The table lists the surface energy, ionisation energy and minimum direct gap of 17 films that contain phosphorus, calculated with PBE in GPAW.

| crystal | crystal structure | film | surface energy (J/m²) | ionisation energy (eV) | minimum direct gap (eV) |
|---|---|---|---|---|---|
| Al2GaAs2P(100) | I-4m2 | 8.0 Å | 0.74 | 5.19 | 1.6 |
| Na3PSe4(100) | P-42_1c | 11.1 Å | 0.21 | 5.42 | 1.5 |
| ZnSnAsP(010) | Cc | 12.3 Å | 0.59 | 5.00 | 0.7 |
| In5SbAs2P2(100) | Imm2 | 6.6 Å | 0.50 | 4.98 | 0.8 |
| Li3PS4(100) | I-42m | 5.6 Å | 0.41 | 5.72 | 2.7 |
| In2SbP(11-20) | R3m | 6.7 Å | 0.42 | 4.87 | 0.7 |
| GaPO4(100) | I-4 | 7.5 Å | 0.82 | 8.08 | 3.0 |
| AlInSbP(11-20) | R3m | 10.8 Å | 0.54 | 5.00 | 0.8 |
| AlBPN(11-20) | P3m1 | 7.9 Å | 1.23 | 5.22 | 1.7 |
| BP(11-20) | R-3m | 8.1 Å | 1.94 | 5.38 | 0.5 |
| GaInAsP(11-20) | P3m1 | 6.2 Å | 0.56 | 5.30 | 1.5 |
| In5AsP4(100) | Imm2 | 4.2 Å | 0.45 | 5.33 | 1.8 |
| SrCuP(11-20) | P6_3/mmc | 6.2 Å | 0.93 | 3.71 | 0.4 |
| InBPN(11-20) | R3m | 10.2 Å | 0.82 | 4.72 | 0.3 |
| AlB2P3(110) | Cmc2_1 | 15.5 Å | 1.16 | 4.93 | 1.5 |
| GaP(110) | zinc blende | 9.7 Å | 0.79 | 5.30 | 1.7 |
| B6P(0001) | R-3m | 7.9 Å | 2.81 | 5.52 | 1.3 |

- GaPO4(100) had the largest minimum direct gap, at 3.0 eV, and InBPN(11-20) the smallest, at 0.3 eV.
- A higher ionisation energy tended to go with a larger minimum direct gap.
- Against this, BP(11-20) had a higher ionisation energy than AlB2P3(110) (5.38 eV and 4.93 eV), while its minimum direct gap was smaller (0.5 eV and 1.5 eV).
- Averaged over the 4 crystals that contain gallium, the minimum direct gap was 1.9 eV, against 1.1 eV for the rest.
- For BP(11-20) the ionisation energy was 5.38 eV and the minimum direct gap 0.5 eV. For In5AsP4(100) the ionisation energy was close, at 5.33 eV, but the minimum direct gap was 1.8 eV.